Here we look at 9 tellurium interstitials in crystals that contain tellurium. For each one, the defect formation energy and gap between filled and empty levels were computed with rev-vdW-DF2, using Quantum ESPRESSO, and the results are collected in the table.

```
crystal,crystal structure,defect,defect formation energy (eV),gap between filled and empty levels (eV)
GeSb2Te2Se2,R3m,"Te interstitial, cell of 29 atoms",2.164,0.05
GeSb2Te4,R3m,"Te interstitial, cell of 29 atoms",2.265,0.00
WMoTe4,P-6m2,"Te interstitial, cell of 25 atoms",4.090,0.00
WTe2,P6_3/mmc,"Te interstitial, cell of 25 atoms",4.284,0.00
Mo4Te2SeS5,P3m1,"Te interstitial, cell of 37 atoms",2.257,0.00
Ge2Sb2Te5,P-3m1,"Te interstitial, cell of 37 atoms",2.222,0.04
Mo2Te3Se,P3m1,"Te interstitial, cell of 25 atoms",3.611,0.41
SnBiSbTe4,R3m,"Te interstitial, cell of 29 atoms",1.998,0.00
WMo3Te6Se2,Pmm2,"Te interstitial, cell of 25 atoms",3.381,0.13
```

For defect formation energy, the table runs from 1.998 eV for the Te interstitial in SnBiSbTe4 up to 4.284 eV for the Te interstitial in WTe2. For gap between filled and empty levels and defect formation energy, this table shows no clear relation. A mean defect formation energy of 3.918 eV for the 3 crystals that contain tungsten stands against 2.420 eV for all the others. These are neutral defects. Their energies are for exchanging atoms with the pure elements.